Below are formation energy and band gap of 14 crystals of space group P2, calculated with PBE+D3(BJ) using VASP. The mean atomic mass is not a calculated result. It follows from the formula.

```
crystal	mean atomic mass (u)	formation energy (eV/atom)	band gap (eV)
ZrHfI8	128.49	-1.245	1.76
PdPtTe2Se2	119.11	-0.339	0.00
Ta2InBiSe8	109.79	-0.518	0.00
ScTa2BiSe8	103.97	-0.801	0.29
Ta2AlBiSe8	102.47	-0.582	0.00
YTaBr8	90.91	-1.489	1.41
ZrHfBr8	90.89	-1.640	2.78
HfTiBr8	86.56	-1.519	1.73
HfTiBr6Cl2	77.67	-1.585	1.80
LaTaCl8	60.35	-1.785	2.11
TaSbCl8	58.63	-1.242	2.02
TaGaCl8	53.43	-1.333	2.77
ZrHfCl4F4	48.75	-2.771	4.00
ZrTiCl8	42.27	-1.784	2.45
```

The 4 crystals that contain selenium have a mean band gap of 0.07 eV, the others one of 2.28 eV. On the whole, band gap runs against formation energy: where the formation energy is higher, the band gap tends to be smaller. The trend does not hold for TaSbCl8 and YTaBr8. Although the formation energy of TaSbCl8 is higher (-1.242 eV/atom versus -1.489 eV/atom), its band gap is larger (2.02 eV versus 1.41 eV).